This table gives calculated density of states near the Fermi level and Fermi velocity for 12 crystals of the CsCl type. The method is MS2, and the program is GPAW. Before these calculations, all structures were relaxed with a different method, PBEsol. The mean atomic mass is not a calculated result. It follows directly from the formula.

```
crystal,DOS within 0.2 eV of the Fermi level (states/eV per atom),mean atomic mass (u),mean Fermi velocity (×10⁵ m/s)
LiZn,0.30,36.16,10.7
AlFe,1.04,41.41,3.3
CoSi,0.17,43.51,6.9
AlRu,0.78,64.03,5.6
ZnCu,0.24,64.46,13.6
CoGe,0.25,65.78,8.1
ScRu,0.72,73.01,6.2
TiRu,0.23,74.47,7.5
ZrCu,1.38,77.39,2.9
ZrRu,0.26,96.15,8.0
SrLa,1.60,113.27,2.7
CoPt,2.01,127.01,2.0
```

The Fermi velocity ranges from 2.0 ×10⁵ m/s for CoPt to 13.6 ×10⁵ m/s for ZnCu. In general, the density of states near the Fermi level is lower where the Fermi velocity is higher, though not in every case. The tendency does not hold for LiZn and CoSi. The Fermi velocity of LiZn is higher (10.7 ×10⁵ m/s against 6.9 ×10⁵ m/s), but its density of states near the Fermi level is higher (0.30 states/eV per atom against 0.17 states/eV per atom). Another exception: CoGe has a higher Fermi velocity than TiRu (8.1 ×10⁵ m/s against 7.5 ×10⁵ m/s), yet its density of states near the Fermi level is higher, 0.25 states/eV per atom compared with 0.23 states/eV per atom.